## Calculated elastic constant C33, density and maximum zone-centre phonon frequency without LO shift for crystals of space group R3m

This table covers 15 crystals of space group R3m. It shows elastic constant C33, density and maximum zone-centre phonon frequency without LO shift. These were computed with MACE-MPA-0, using MACE.

```
crystal      C33 (GPa)  density (g/cm³)  max. phonon at Γ, no LO shift (cm⁻¹)
TaNb3CO3        367.57             9.64                                587.71
CoAuSe2          89.61             7.86                                231.29
SiPb3            45.28             7.54                                259.15
BaHfN2          128.06             7.06                                678.25
HfTi4Cr2N7      351.68             6.99                                540.67
CuGeBiSe         78.36             6.60                                223.81
V2MnCoP2        267.30             5.81                                341.89
BaAlInO4        242.20             5.55                                722.00
GeSn9            54.53             5.49                                180.66
Ga3InSb4         90.75             5.37                                196.40
Al3CuAg         135.17             5.33                                272.89
AlGa3Sb2As2     106.89             4.88                                334.55
AgSbS2           29.61             4.59                                337.63
B5As2P2N        370.78             4.03                                855.46
Al4SbAs2N       141.09             3.84                                674.43
```

The elastic constant C33 ranges from 29.61 GPa for AgSbS2 to 370.78 GPa for B5As2P2N. Crystals with a higher maximum zone-centre phonon frequency without LO shift mostly have a higher elastic constant C33 as well. AgSbS2 and Ga3InSb4 are one exception. The maximum zone-centre phonon frequency without LO shift of AgSbS2 is higher (337.63 cm⁻¹ against 196.40 cm⁻¹). But its elastic constant C33 is lower (29.61 GPa against 90.75 GPa). 4 crystals here contain nitrogen. Their mean elastic constant C33 is 247.90 GPa. For the others, it is 137.02 GPa.